Below are 9 crystals that contain oxygen with their minimum optical phonon frequency and density. Each value was computed in SevenNet at the SevenNet-l3i5 level.

```
crystal             min. optical phonon at Γ (cm⁻¹)  density (g/cm³)
TiGe3O6 (P4/mmm)                             -278.6            5.311
Al4CdCuO8 (F-43m)                             136.5            4.750
TaPb2BiO6 (I4/m)                             -119.0            9.710
CaHfSO2 (P4/mmm)                             -200.3            5.454
AlRuBi2O6 (P4/mmm)                           -164.3            9.046
Sr3ZrTi2O9 (P-3m1)                            -70.3            5.029
SrTiAl2O6 (P4/mmm)                           -370.2            4.740
Hf2InCuO6 (P4/mmm)                           -202.7            7.742
MnZnO2 (P3m1)                                  78.4            4.775
```

Plotted against the density, the minimum optical phonon frequency shows no clear pattern. The minimum optical phonon frequency is highest for Al4CdCuO8 and lowest for SrTiAl2O6. The two values are 136.5 cm⁻¹ and -370.2 cm⁻¹. The 3 crystals that contain titanium have a mean minimum optical phonon frequency of -239.7 cm⁻¹. The rest average -78.6 cm⁻¹. Density: 4.750 g/cm³ for Al4CdCuO8, 4.740 g/cm³ for SrTiAl2O6. Minimum optical phonon frequency: 136.5 cm⁻¹ and -370.2 cm⁻¹. Close in the first, clearly apart in the second.

A negative frequency in this table stands for an imaginary frequency. An imaginary frequency means that the structure is not stable in this form.